Calculated maximum atomic spin moments of crystals of space group P4_2/mnm that contain oxygen

The table below lists the maximum atomic spin moments of 6 crystals of space group P4_2/mnm that contain oxygen, calculated with PBE+U in GPAW. Before these calculations, all structures had been relaxed with PBEsol. The mean atomic mass is derived from the formula alone and is included for reference.

```
crystal,max. spin moment of an atom (μB),mean atomic mass (u)
CoP2O6,2.6,24
VO2,1.2,28
Nb2CoO6,2.6,38
CoSb2O6,2.7,44
Ta2MnO6,4.5,57
Ta2CoO6,2.7,57
```

The largest maximum atomic spin moment in the table belongs to Ta2MnO6, at 4.5 μB, and the smallest to VO2, at 1.2 μB. As a rule, though not in every case, the mean atomic mass is higher where the maximum atomic spin moment is larger. For CoP2O6 and VO2 the pattern is reversed: CoP2O6 has the larger maximum atomic spin moment (2.6 μB vs 1.2 μB) but the lower mean atomic mass (24 u vs 28 u).